The density, mean nearest-neighbour distance and maximum zone-centre phonon frequency without LO shift of 14 crystals that contain lanthanum were calculated with PBE. The program was GPAW. The results are in the table.

```
crystal     structure  density (g/cm³)  mean nearest-neighbour distance (Å)  max. phonon at Γ, no LO shift (cm⁻¹)
LaIn3      Cu3Au type            7.333                                3.382                                   137
LaAg        CsCl type            7.274                                3.320                                    95
LaMg3           Fm-3m            3.334                                3.248                                   223
NaCaLaI6         P312            4.079                                3.191                                   149
LaMgAlAu        F-43m            6.907                                3.115                                   216
CsLaCl4          R-3m            3.313                                2.969                                   235
RbLaCl4          R-3m            3.130                                2.944                                   234
LaYS3            P3m1            4.278                                2.793                                   279
LaPd2Si2       I4/mmm            7.308                                2.625                                   360
LaAgTeO          P3m1            6.159                                2.478                                   316
LaH3            Fm-3m            5.487                                2.407                                   942
La2YScO6         P3m1            5.742                                2.261                                   617
LaScO3           P3m1            5.427                                2.195                                   569
LaTaGe2O8       I-4m2            6.260                                1.870                                   858
```

LaIn3 has the largest mean nearest-neighbour distance in the table, 3.382 Å. The smallest mean nearest-neighbour distance belongs to LaTaGe2O8, with 1.870 Å. The mean nearest-neighbour distance and the maximum zone-centre phonon frequency without LO shift mostly move in opposite ways. A crystal with a larger mean nearest-neighbour distance usually has a lower maximum zone-centre phonon frequency without LO shift. Not every pair follows the trend. Take LaH3 and LaScO3, with a mean nearest-neighbour distance of 2.407 Å and 2.195 Å. The maximum zone-centre phonon frequency without LO shift values are 942 cm⁻¹ and 569 cm⁻¹. So the maximum zone-centre phonon frequency without LO shift of LaH3 is higher, against the trend.

With PBE, volumes usually come out slightly too large, and densities slightly too low.